Data for crystals of space group P4/mmm: elastic constant C44, bulk modulus and density

For 14 crystals of space group P4/mmm, the elastic constant C44, bulk modulus and density were calculated with PET-OMat-S, using UPET. The values are given in the table below.

```
crystal	C44 (GPa)	bulk modulus (GPa)	density (g/cm³)
Re3W	130.7	330	20.003
RuW	155.0	291	15.745
CoNi6Pt	123.4	203	10.975
AlCo2Ir	170.7	192	11.450
TiInN2	79.5	191	6.901
Cr2CoPd	150.3	185	9.201
MnCoNi6	129.7	181	8.736
Al2CoRh	118.2	180	7.117
TiMnPb2O6	94.3	153	8.315
La2ZnPt	9.7	58	8.619
Hg4Te2SeS	15.8	51	9.198
SnPbSe2	12.3	47	6.931
Cd7Ge	0.7	43	7.885
SnPbTe2	9.9	38	7.037
```

In this set, the density is highest for Re3W and lowest for TiInN2, with values of 20.003 g/cm³ and 6.901 g/cm³. Crystals with a higher elastic constant C44 mostly have a higher density as well. This does not hold for TiInN2 and La2ZnPt. The elastic constant C44 of TiInN2 is higher (79.5 GPa against 9.7 GPa), but its density is lower (6.901 g/cm³ against 8.619 g/cm³). A similar elastic constant C44 does not imply a similar density: Re3W and MnCoNi6, at 130.7 GPa and 129.7 GPa, have a density of 20.003 g/cm³ and 8.736 g/cm³ respectively.